Minimum direct gaps of crystals of space group P4mm, calculated values

Using GPAW at the LDA+U level, I obtained the minimum direct gaps of 7 crystals of space group P4mm, as listed below. The geometries come from a prior relaxation with rev-vdW-DF2. Unlike the other columns, the mean atomic mass comes from the formula and not from any calculation.

| crystal | minimum direct gap (eV) | mean atomic mass (u) |
|---|---|---|
| Mg3Sn5O8 | 1.35 | 50 |
| MgGeO2 | 2.08 | 32 |
| Mg2CdPbO4 | 0.93 | 54 |
| MgPbO2 | 2.34 | 66 |
| MgSnO2 | 1.99 | 44 |
| ZnSnO2 | 1.87 | 54 |
| GeSnO2 | 1.92 | 56 |

In this table I find no clear relation between the minimum direct gap and the mean atomic mass. Down the group, the minimum direct gap goes up at some steps and down at others: MgGeO2 2.08 eV, MgSnO2 1.99 eV, MgPbO2 2.34 eV.